**A table of shear modulus, elastic constant C12 and mean nearest-neighbour distance for crystals of space group I-4m2**

Consider the 9 crystals of space group I-4m2 in the table below, whose shear modulus, elastic constant C12 and mean nearest-neighbour distance have been obtained from r2SCAN calculations run in the unnamed plane-wave code.

| crystal | shear modulus (GPa) | C12 (GPa) | mean nearest-neighbour distance (Å) |
|---|---|---|---|
| ZrHfSe4 | 30.8 | 33.1 | 2.650 |
| AlCu2Pt | 55.6 | 150.1 | 2.628 |
| In3SbP2 | 28.8 | 26.0 | 2.623 |
| Mg2Cd3Se5 | 16.1 | 30.6 | 2.608 |
| PdPtGe | 43.4 | 169.3 | 2.528 |
| Zn5Se2S3 | 33.2 | 33.5 | 2.373 |
| ZrHf2TaN4 | 158.3 | 121.3 | 2.239 |
| Si2Ge3C | 74.2 | 34.1 | 2.238 |
| LaTaSi2O8 | 73.1 | 52.1 | 1.739 |

There is a general tendency for the elastic constant C12 to be higher in crystals whose shear modulus is higher, even if not every pair follows it. Si2Ge3C and PdPtGe go against this tendency. Si2Ge3C has the higher shear modulus (74.2 GPa against 43.4 GPa), yet its elastic constant C12 is lower: 34.1 GPa against 169.3 GPa.